### Point defects in crystals that contain arsenic: maximum atomic spin moment, gap between filled and empty levels and defect formation energy

Listed are 15 point defects in crystals that contain arsenic with their maximum atomic spin moment, gap between filled and empty levels and defect formation energy, as calculated with r2SCAN in the unnamed plane-wave code.

| crystal | crystal structure | defect | max. spin moment of an atom (μB) | gap between filled and empty levels (eV) | defect formation energy (eV) |
|---|---|---|---|---|---|
| LuAsO4 | I4_1/amd | Lu vacancy, cell of 47 atoms | 0.25 | 0.00 | 17.378 |
| Al5As2P3 | I-4m2 | As vacancy, cell of 49 atoms | 0.05 | 0.62 | 4.250 |
| Al4As3P | Amm2 | P interstitial, cell of 65 atoms | 0.13 | 0.31 | 3.066 |
| K2GeAs2 | Ibam | As vacancy, cell of 29 atoms | 0.13 | 0.51 | 1.739 |
| BAs | zinc blende | As vacancy, cell of 53 atoms | 0.10 | 0.00 | 5.452 |
| AgHgAsS3 | Cc | Ag vacancy, cell of 35 atoms | 0.19 | 0.17 | 1.146 |
| AlGa2InAs4 | P-4m2 | As vacancy (next to 2 Ga and 2 In), cell of 63 atoms | 0.08 | 0.02 | 2.930 |
| Ga4Sb2AsP | Pm | P interstitial, cell of 33 atoms | 0.19 | 0.35 | 2.146 |
| Al4Ga2Sb5As | P3m1 | Al vacancy (site 2 of 4), cell of 35 atoms | 0.12 | 0.00 | 2.706 |
| Ba2ZnAsN | P2_1/m | N interstitial, cell of 31 atoms | 0.22 | 0.62 | 0.696 |
| In7As5P2 | R3m | As vacancy (site 2 of 5), cell of 41 atoms | 0.07 | 0.00 | 2.942 |
| Al2SbAs | P3m1 | As-on-Al antisite (site 6 of 6), cell of 48 atoms | 0.00 | 0.24 | 1.811 |
| Ga3InAs4 | P-43m | As interstitial, cell of 33 atoms | 0.15 | 0.07 | 3.252 |
| In6As5P | P3m1 | As vacancy (site 2 of 5), cell of 35 atoms | 0.06 | 0.00 | 2.950 |
| In6AsP5 | C222 | P interstitial, cell of 25 atoms | 0.14 | 0.06 | 2.923 |

The maximum atomic spin moment is largest for the Lu vacancy in LuAsO4, at 0.25 μB, and smallest for the As-on-Al antisite in Al2SbAs, at 0.00 μB. The defect formation energy varies without clear regard to the maximum atomic spin moment. Separating the 5 crystals that contain aluminium gives a mean maximum atomic spin moment of 0.08 μB for them and 0.15 μB for the rest. The defects are neutral, and their energies are for atoms exchanged with the pure elements.